Calculated effective hole mass, lattice parameter a, density and effective electron mass of crystals of space group P312

For 8 crystals of space group P312, we calculated the effective hole mass, lattice parameter a, density and effective electron mass with PBEsol, using Quantum ESPRESSO, and the results are collected in the table below.

```
crystal        hole mass (mₑ)   a (Å)  density (g/cm³)  electron mass (mₑ)
GaWBiO6                  0.57  5.1574             8.16                 0.7
GaBiTeO6                 0.63  5.1875             7.17                 0.5
GaBiSeO6                 0.59  5.0193             6.97                 0.8
PbSbAsO6                 0.64  5.1510             6.68                 0.4
GaBiSO6                  0.64  4.8849             6.67                 0.7
BaTaSbO6                 1.97  5.3703             6.28                 0.6
SrHf2Si6PbO18            1.93  6.6134             4.83                 1.4
LiZnAlF6                 1.96  4.8694             3.91                 0.6
```

As a rule, though not without exceptions, a higher density goes along with a smaller effective hole mass in this set. An exception is GaBiTeO6: its density is higher than that of GaBiSeO6 (7.17 g/cm³ against 6.97 g/cm³), yet its effective hole mass is larger (0.63 mₑ against 0.59 mₑ). Of all the entries, GaWBiO6 reaches the highest density, 8.16 g/cm³, whereas LiZnAlF6 shows the lowest, 3.91 g/cm³. The density grows steadily along GaBiSO6 6.67 g/cm³, GaBiSeO6 6.97 g/cm³, GaBiTeO6 7.17 g/cm³, in which only one element changes, each time to the next member down its group.